**Results for crystals that contain indium: density of states near the Fermi level and formation energy**

We calculated the density of states near the Fermi level and formation energy of 10 crystals that contain indium with PBE, using GPAW. The results are collected in the table. Unlike the other columns, the mean atomic mass followed directly from the formula.

```
crystal,mean atomic mass (u),DOS within 0.2 eV of the Fermi level (states/eV per atom),formation energy (eV/atom)
InAgTeO (P3m1),91.6,0.43,-0.39
GaIn5Pt3 (I-4m2),136.6,0.42,-0.48
InCd2C (Cmcm),87.9,0.32,0.84
BaHfInSn2 (Cmmm),133.6,0.66,-0.24
InPd5Sn (R3m),109.4,0.51,-0.37
In4AuSb5 (Cm),126.5,0.38,-0.06
Li2InTl (F-43m),83.3,0.24,-0.22
In3Au2Pd (R3m),140.8,0.41,-0.22
In4Au (Ccce),131.2,0.40,-0.13
InAg4 (Ccce),109.3,0.28,0.07
```

The density of states near the Fermi level was highest for BaHfInSn2 (0.66 states/eV per atom) and lowest for Li2InTl (0.24 states/eV per atom). The formation energy and the density of states near the Fermi level mostly moved in opposite directions: where the formation energy was higher, the density of states near the Fermi level was usually lower. The trend did not hold for BaHfInSn2 and GaIn5Pt3: BaHfInSn2 had the higher formation energy (−0.24 eV/atom, against −0.48 eV/atom for GaIn5Pt3), but its density of states near the Fermi level, 0.66 states/eV per atom, was higher than that of GaIn5Pt3, 0.42 states/eV per atom.